Below are 17 crystals of space group P3m1. We calculated their elastic constant C33, formation energy and elastic constant C44 with PET-OMat-S, using UPET 0.3.1.

| crystal | C33 (GPa) | formation energy (eV/atom) | C44 (GPa) |
|---|---|---|---|
| ZrHfNbN3 | 364 | -1.54 | 172.80 |
| Zn8Te3Se4S | 100 | -0.60 | 19.84 |
| Zn5Hg3Se8 | 95 | -0.49 | 18.68 |
| Be2CdHgSe4 | 127 | -0.48 | 23.17 |
| Zn4Cd4Te7Se | 76 | -0.48 | 14.86 |
| Ga2B2PN3 | 451 | -0.37 | 19.79 |
| Al3GaIn2As6 | 123 | -0.34 | 27.90 |
| AlGa5SbAs5 | 122 | -0.30 | 29.44 |
| MgSnN2 | 194 | -0.30 | 49.96 |
| Ga2InB3N6 | 604 | -0.23 | 90.61 |
| Ga3In3Sb2As4 | 94 | -0.18 | 22.94 |
| Ga2BSbAs2 | 151 | -0.05 | 39.02 |
| Ga2InBi2P | 73 | 0.03 | 15.81 |
| In2Ag2Bi | 56 | 0.05 | 3.86 |
| Co4NiRh | 367 | 0.06 | 87.10 |
| Ge11Pb5 | 84 | 0.22 | 19.60 |
| ZrGeSnC | 198 | 0.36 | 26.38 |

The elastic constant C44 is highest for ZrHfNbN3 (172.80 GPa) and lowest for In2Ag2Bi (3.86 GPa). Crystals with a higher elastic constant C44 tend to have a higher elastic constant C33 as well.

Take AlGa5SbAs5 and Ga2B2PN3. The elastic constant C44 of AlGa5SbAs5 is higher (29.44 GPa vs. 19.79 GPa), but its elastic constant C33 is lower (122 GPa vs. 451 GPa). This goes against the trend. Zn8Te3Se4S and Ga2B2PN3 have almost the same elastic constant C44, 19.84 GPa and 19.79 GPa. Their elastic constant C33 differs clearly: 100 GPa for Zn8Te3Se4S, 451 GPa for Ga2B2PN3.